Maximum shift of a host atom and outward shift of the neighbours of point defects in crystals that contain silicon

Here are 6 point defects in crystals that contain silicon with their maximum shift of a host atom and outward shift of the neighbours. The values were calculated with PBE, using ABINIT.

\begin{tabular}{lrrrr}
\hline
crystal & crystal structure & defect & max. shift of a host atom (Å) & mean outward shift of neighbours (Å) \\
\hline
SiC2 & P3m1 & C vacancy (site 1 of 4), −1.2\% biaxial strain in the (0001) plane, cell of 23 atoms & 0.3 & 0.210 \\
SiC & P6\_3mc & C vacancy (site 1 of 3), cell of 47 atoms & 0.1 & 0.046 \\
ZrTaSi2 & R-3m & Si vacancy, cell of 27 atoms & 0.1 & 0.040 \\
Ta2Si & antifluorite & Si vacancy, cell of 23 atoms & 0.5 & -0.186 \\
Si3N4 & I-43d & N vacancy, cell of 27 atoms & 0.1 & -0.053 \\
ZnSiH6 & Imma & Zn vacancy, cell of 31 atoms & 0.4 & 0.143 \\
\hline
\end{tabular}

The maximum shift of a host atom does not follow the outward shift of the neighbours in any obvious way in this set. The C vacancy in SiC2 has the largest outward shift of the neighbours in the table, at 0.210 Å. The smallest outward shift of the neighbours belongs to the Si vacancy in Ta2Si, at −0.186 Å.